The table below lists the mean nearest-neighbour distance and energy above the bulk of 15 sheets that contain indium, calculated with PET-OMat-S+D3(BJ) in UPET.

```
crystal                form  mean nearest-neighbour distance (Å)  energy above the bulk (J/m²)
InSbTe2S           3 layers                                2.850                          0.43
GaInS2             2 layers                                2.446                          0.31
GaIn5Se5S      single layer                                2.584                          0.30
AlGaIn2Te2Se2      2 layers                                2.584                          0.32
InCuP2Se6          2 layers                                2.281                          0.28
InBi2SbTe3Se3  single layer                                2.864                          0.40
GaInSe3        single layer                                2.506                          0.39
InSb3Te4Se2        2 layers                                2.916                          0.44
InCuTe2        single layer                                2.796                          0.48
GaIn5Te2Se4    single layer                                2.667                          0.31
InSbS              4 layers                                2.639                          0.38
GaIn5Te3Se3        2 layers                                2.654                          0.31
In2S3              3 layers                                2.583                          0.35
InSb3Te3Se3        2 layers                                2.856                          0.41
GaInTeSe           4 layers                                2.644                          0.31
```

There is a broad tendency for the energy above the bulk to follow the mean nearest-neighbour distance, so that a larger mean nearest-neighbour distance mostly comes with a higher energy above the bulk. Not every pair follows it, however. For GaIn5Te2Se4 the mean nearest-neighbour distance is 2.667 Å and for GaInSe3 it is 2.506 Å, so GaIn5Te2Se4 has the larger mean nearest-neighbour distance, but its energy above the bulk of 0.31 J/m² is lower than the 0.39 J/m² found for GaInSe3. No crystal here exceeds InCuTe2 in energy above the bulk, and none falls below InCuP2Se6, whose value of 0.28 J/m² compares with 0.48 J/m² for InCuTe2.